Results for crystals of space group R-3m, density and volume per atom

I calculated the density and volume per atom of 6 crystals of space group R-3m with CHGNet 0.3.0+D3(BJ) in the chgnet package. The results are in the table. The mean atomic mass in the table is not a calculated result. It follows from the formula.

```
crystal  density (g/cm³)  mean atomic mass (u)  volume per atom (Å³)
Bi2Te3              7.93                160.15                 33.51
CdBr2               5.09                 90.74                 29.59
CdCl2               3.92                 61.10                 25.88
GdOF                7.64                 64.08                 13.92
InAlN2              6.70                 42.45                 10.52
ScAlN2              4.32                 24.99                  9.61
```

In most cases, the crystal with the larger volume per atom also has the higher mean atomic mass. An exception is CdCl2: its volume per atom is larger than that of GdOF (25.88 Å³ against 13.92 Å³), yet its mean atomic mass is lower (61.10 u against 64.08 u).